**Crystals that contain platinum: formation energy and net spin moment per atom**

Set: 9 crystals that contain platinum. Quantities: formation energy and net spin moment per atom. Source: PBEsol calculations in GPAW 26.7.0. The column of mean atomic mass needs no calculation. The formula fixes it.

```
crystal	structure	formation energy (eV/atom)	mean atomic mass (u)	net moment per atom (μB)
MnCoPdPt5	Pmm2	-0.12	149.46	0.80
Ni2Pt2RhRu	C2	0.03	118.59	0.20
Fe2Co3Pt3	R-3m	0.01	109.22	1.52
NiCuPt	half-Heusler	0.45	105.77	0.31
CoNiPtRu3	P4mm	0.15	102.65	0.19
Ni5Pd2Pt	Cmmm	0.01	87.67	0.56
Ni5Pt	P-3m1	0.05	81.42	0.57
Mn3Ni2Pt	Cmmm	0.00	79.55	2.14
K4NiPt	R-3m	0.47	68.36	0.01
```

Of all entries, Mn3Ni2Pt shows the largest net spin moment per atom, 2.14 μB. At the other end is K4NiPt, with 0.01 μB. A larger net spin moment per atom usually goes with a lower formation energy in this table. Fe2Co3Pt3 goes against this. Its net spin moment per atom is larger than that of MnCoPdPt5 (1.52 μB against 0.80 μB). Yet its formation energy is higher (0.01 eV/atom against -0.12 eV/atom).